## Calculated outward shift of the neighbours and maximum gap near the Fermi level across point defects in crystals that contain silicon

For 11 point defects in crystals that contain silicon, the table gives the outward shift of the neighbours and maximum gap near the Fermi level that GPAW yields at the PBE level.

| crystal | crystal structure | defect | mean outward shift of neighbours (Å) | max. gap near the Fermi level (eV) |
|---|---|---|---|---|
| Si5SnC6 | P3m1 | C-on-Si antisite (site 1 of 5), cell of 36 atoms | -0.23 | 0.731 |
| Si2GeN4 | Pm | N vacancy (site 7 of 8), cell of 27 atoms | -0.09 | 0.951 |
| Si4GeC5 | I-4m2 | Si-on-Ge antisite, cell of 50 atoms | -0.08 | 1.414 |
| SiGe3O8 | Cmmm | Si-on-Ge antisite (site 1 of 2), cell of 24 atoms | -0.07 | 1.867 |
| Si4Ge3 | Cm | Ge-on-Si antisite (site 4 of 8), cell of 28 atoms | 0.04 | 0.545 |
| SiGe | R-3m | Ge-on-Si antisite, cell of 52 atoms | 0.05 | 0.386 |
| SiC4 | R3m | C vacancy (site 7 of 8), cell of 39 atoms | 0.06 | 0.248 |
| Ge2SiN4 | I-42d | Si vacancy, cell of 27 atoms | 0.07 | 1.367 |
| SiGeSnN4 | Pm | Sn vacancy (site 1 of 2), cell of 27 atoms | 0.08 | 0.566 |
| Si2GeSnO8 | Cmmm | Si vacancy, cell of 23 atoms | 0.16 | 2.305 |
| HfSiC2 | R3m | Si vacancy, cell of 27 atoms | 0.45 | 0.601 |

We find no clear link between the maximum gap near the Fermi level and the outward shift of the neighbours in this set. The outward shift of the neighbours reaches its maximum for the Si vacancy in HfSiC2 (0.45 Å) and its minimum for the C-on-Si antisite in Si5SnC6 (-0.23 Å).